**Young's modulus, Poisson's ratio and transverse speed of sound of crystals that contain tantalum**

The table lists the Young's modulus, Poisson's ratio and transverse speed of sound of 13 crystals that contain tantalum, calculated with MACE-MPA-0 in MACE.

| crystal | structure | Young's modulus (GPa) | Poisson's ratio | transverse speed of sound (km/s) |
|---|---|---|---|---|
| HfTa3Al2C2 | P3m1 | 275.24 | 0.2532 | 3.1 |
| KLiTa2S6 | Cmmm | 91.67 | 0.2641 | 2.8 |
| LuSc5Ta2O14 | C2 | 206.84 | 0.2668 | 3.6 |
| Y6TaNbO14 | C2/m | 218.58 | 0.2688 | 3.9 |
| TaVO4 | P-42_1m | 234.88 | 0.3029 | 3.6 |
| Ba2TaAsO6 | Fm-3m | 159.13 | 0.3112 | 2.9 |
| ZrTi2TaN4 | P4mm | 291.75 | 0.3157 | 3.7 |
| TaMo2N3 | R32 | 437.15 | 0.3189 | 3.9 |
| Ti2TaNbO8 | C2/m | 207.82 | 0.3231 | 3.6 |
| TaRuO4 | Cmmm | 168.55 | 0.3593 | 2.7 |
| Ta5Nb | R-3m | 181.06 | 0.3630 | 2.1 |
| SrTaZn4Sb4 | P2/m | 50.09 | 0.3647 | 1.6 |
| TaNbN2 | Pm | 269.65 | 0.3704 | 3.0 |

Crystals with a higher transverse speed of sound tend to have a higher Young's modulus, although not without exception. LuSc5Ta2O14 and TaNbN2 do not follow this trend. LuSc5Ta2O14 has the higher transverse speed of sound (3.6 km/s against 3.0 km/s), but its Young's modulus is lower (206.84 GPa against 269.65 GPa).